Point defects in crystals that contain titanium: maximum atomic spin moment and gap between filled and empty levels

The table below lists the maximum atomic spin moment and gap between filled and empty levels of 8 point defects in crystals that contain titanium, all calculated with HSEsol in the unnamed code. Note for reference: the atomic positions and cells were relaxed with PBEsol before these calculations were run.

```
crystal    crystal structure                                      defect  max. spin moment of an atom (μB)  gap between filled and empty levels (eV)
TiNi4SiO8              F-43m                  Sb-doped, cell of 28 atoms                              1.69                                     0.498
TiPtGe          half-Heusler         Ti-on-Pt antisite, cell of 48 atoms                              1.11                                     0.000
Sr2HfTiO6               I4/m                Ti vacancy, cell of 39 atoms                              0.62                                     0.000
BaSrTi2O6                R3m  Ti vacancy (site 1 of 2), cell of 29 atoms                              0.61                                     0.000
Ba2TiSnO6               Amm2                Ba vacancy, cell of 29 atoms                              0.23                                     0.000
ZrTiPb2O6               Pmm2                  In-doped, cell of 40 atoms                              0.16                                     1.277
Ti2SnO6                   C2                  Sb-doped, cell of 36 atoms                              0.16                                     1.187
La2TiBiO6                 R3                  Zr-doped, cell of 40 atoms                              0.12                                     1.461
```

The maximum atomic spin moment and the gap between filled and empty levels tend to move in opposite directions: a larger maximum atomic spin moment mostly goes with a smaller gap between filled and empty levels. The trend does not hold for Sb-doped TiNi4SiO8 and the Ti vacancy in BaSrTi2O6. Although the maximum atomic spin moment of Sb-doped TiNi4SiO8 is larger (1.69 μB against 0.61 μB), its gap between filled and empty levels of 0.498 eV is larger than the 0.000 eV of the Ti vacancy in BaSrTi2O6.